The table below gives the Fermi velocity and density of states near the Fermi level of 19 crystals of two elements, calculated with LDA in VASP. The crystal structures had been relaxed with PBEsol before these calculations. Unlike the other columns, the mean atomic mass is taken from the formula, not calculated.

\begin{tabular}{lrrr}
\hline
crystal & mean Fermi velocity (×10⁵ m/s) & DOS within 0.2 eV of the Fermi level (states/eV per atom) & mean atomic mass (u) \\
\hline
MoB (Cmcm) & 5.862 & 0.440 & 53.38 \\
SiGe (NiAs type) & 11.703 & 0.347 & 50.36 \\
MgAu (CsCl type) & 13.065 & 0.272 & 110.64 \\
Cu2Ru (Immm) & 3.661 & 1.028 & 76.05 \\
TaB2 (P6/mmm) & 9.082 & 0.315 & 67.52 \\
Co3Ir (P-6m2) & 2.558 & 1.364 & 92.25 \\
VP (NiAs type) & 2.495 & 0.621 & 40.96 \\
CoCu2 (I4/mmm) & 3.334 & 0.883 & 62.01 \\
WMo2 (Fmmm) & 7.441 & 0.581 & 125.25 \\
ReMo2 (Fmmm) & 6.527 & 0.891 & 126.04 \\
Co2Rh (Immm) & 2.519 & 1.846 & 73.59 \\
Co2Cu (I4/mmm) & 2.383 & 1.401 & 60.47 \\
VIr3 (I4/mmm) & 4.181 & 0.751 & 156.90 \\
AlGa (R-3m) & 13.772 & 0.409 & 48.35 \\
LaGa2 (P6/mmm) & 4.440 & 0.563 & 92.79 \\
NiCu (R-3m) & 3.534 & 0.834 & 61.12 \\
YBi (rock salt) & 7.313 & 0.153 & 148.94 \\
LiAl (Fd-3m) & 5.485 & 0.177 & 16.96 \\
LuH2 (fluorite) & 7.047 & 0.196 & 59.00 \\
\hline
\end{tabular}

Crystals with a higher Fermi velocity tend to have a lower density of states near the Fermi level. The trend does not hold for Cu2Ru and VP. Although Cu2Ru has a higher Fermi velocity (3.661 ×10⁵ m/s versus 2.495 ×10⁵ m/s), its density of states near the Fermi level is higher, at 1.028 states/eV per atom compared with 0.621 states/eV per atom. The Fermi velocity of VP, 2.495 ×10⁵ m/s, is close to the 2.519 ×10⁵ m/s of Co2Rh. Their values of the density of states near the Fermi level are well apart, 0.621 states/eV per atom and 1.846 states/eV per atom. The Fermi velocity is highest for AlGa and lowest for Co2Cu, with values of 13.772 ×10⁵ m/s and 2.383 ×10⁵ m/s. The mean Fermi velocity is 2.699 ×10⁵ m/s among the 4 crystals that contain cobalt and 7.041 ×10⁵ m/s among those that do not.